Calculated lattice parameter a and density of states near the Fermi level for crystals of space group I4/mmm

This table covers 7 crystals of space group I4/mmm. Its columns hold the lattice parameter a and density of states near the Fermi level, which we obtain from PW91 calculations in Quantum ESPRESSO 7.5.

```
crystal  a (Å)  DOS within 0.2 eV of the Fermi level (states/eV per atom)
NbAl3     3.85                                                       0.14
TiAl3     3.84                                                       0.45
VAl3      3.77                                                       0.20
TaSi2     3.29                                                       0.28
WSi2      3.24                                                       0.09
MoSi2     3.23                                                       0.08
VSi2      3.15                                                       0.42
```

The lattice parameter a ranges from 3.15 Å for VSi2 to 3.85 Å for NbAl3. We see no clear link between the lattice parameter a and the density of states near the Fermi level here. Splitting the table, we find a mean lattice parameter a of 3.23 Å among the 4 crystals that contain silicon and 3.82 Å among the remaining ones.